This table holds the ionisation energy, surface energy, mean nearest-neighbour distance and net spin moment per atom of 8 films that contain oxygen. The numbers come from PBEsol calculations run in VASP 6.6.1.

| crystal | crystal structure | film | ionisation energy (eV) | surface energy (J/m²) | mean nearest-neighbour distance (Å) | net moment per atom (μB) |
|---|---|---|---|---|---|---|
| LiNiO2(100) | C2/m | 4.7 Å | 6.724 | 0.901 | 1.831 | 0.2 |
| NbMnO4(100) | I-4m2 | 3.9 Å | 6.420 | 0.474 | 1.853 | 0.7 |
| Li2FeCoO4(010) | C2/m | 5.6 Å | 4.743 | 1.670 | 1.904 | 0.6 |
| Li2MnO2(0001) | P-3m1 | 20.9 Å | 1.670 | 0.470 | 1.996 | 1.0 |
| Cs2NiO2(110) | I4/mmm | 6.2 Å | 3.538 | 0.143 | 2.185 | 0.4 |
| Gd2O3(0001) | P-3m1 | 5.8 Å | 5.858 | 0.866 | 2.303 | 2.8 |
| Gd2SeO2(101) | I4/mmm | 7.3 Å | 4.338 | 0.840 | 2.319 | 2.8 |
| KGdO2(11-20) | R-3m | 5.2 Å | 3.068 | 1.216 | 2.345 | 1.8 |

Crystals with a larger mean nearest-neighbour distance tend to have a larger net spin moment per atom as well. Take Cs2NiO2(110) and NbMnO4(100). The mean nearest-neighbour distance of Cs2NiO2(110) is larger (2.185 Å vs. 1.853 Å), but its net spin moment per atom is smaller (0.4 μB vs. 0.7 μB). This goes against the trend. Of the crystals listed, 3 contain gadolinium. Their net spin moment per atom averages 2.5 μB, against 0.6 μB for the others.